The minimum optical phonon frequency and maximum zone-centre phonon frequency without LO shift of 6 crystals of three elements were calculated with MACE-MPA-0, using MACE, and are collected in the table.

```
crystal          min. optical phonon at Γ (cm⁻¹)  max. phonon at Γ, no LO shift (cm⁻¹)
InAuSb2 (C2/m)                              29.4                                127.37
Al2TeSe (Fmmm)                            -119.1                                365.55
NiAuO2 (R-3m)                              113.3                                493.76
ZnGeO2 (Cmc2_1)                           -135.3                                520.80
TiMo3N4 (P2/m)                              51.0                                605.66
Y3NbO7 (Cmcm)                             -101.6                                865.77
```

In this table the maximum zone-centre phonon frequency without LO shift and the minimum optical phonon frequency show no clear relation. The minimum optical phonon frequency ranges from -135.3 cm⁻¹ for ZnGeO2 to 113.3 cm⁻¹ for NiAuO2.

Where a phonon frequency is listed as negative, the frequency is in fact imaginary. It follows that the structure cannot be stable in this form.